**Shear modulus and elastic constant C33 for a set of crystals that contain iron**

The table lists shear modulus and elastic constant C33 for 13 crystals that contain iron, calculated with PBEsol in the unnamed plane-wave code.

```
crystal       structure  shear modulus (GPa)  C33 (GPa)
Mn2FeAs6C6        P-31m                  5.4       24.9
Ba2Fe2H2Se2O     I4/mmm                 32.0       60.6
LaFe2As2         I4/mmm                 63.3      102.1
Mn2FeP6C6         P-31m                 28.5      105.4
Sc2FeGe2Sn4      I4/mmm                 30.9      166.2
GaFe6Ge2          P-62m                 40.6      170.5
CaFeO2           P4/mmm                 85.9      171.9
Fe6Ge2C           P-62m                 80.0      282.4
TiFePb2O6        P4/mmm                 90.8      298.5
ThAl8Fe4         I4/mmm                 93.8      304.0
FeNi6Pt          P4/mmm                104.1      321.1
V7Fe             I4/mmm                 55.4      336.9
Nb2Fe3Mo           R-3m                104.1      421.8
```

On the whole, the shear modulus is higher for crystals whose elastic constant C33 is higher. The tendency fails for V7Fe compared with CaFeO2. Its elastic constant C33 is higher (336.9 GPa against 171.9 GPa), but its shear modulus is lower (55.4 GPa against 85.9 GPa).

Nb2Fe3Mo has the highest elastic constant C33 in the table (421.8 GPa), and Mn2FeAs6C6 has the lowest elastic constant C33 (24.9 GPa). With almost equal elastic constants C33, 170.5 GPa for GaFe6Ge2 and 171.9 GPa for CaFeO2, the two crystals still differ clearly in shear modulus: 40.6 GPa against 85.9 GPa.

Whether each of these crystals can actually be made is not settled by such calculations, and some are purely hypothetical.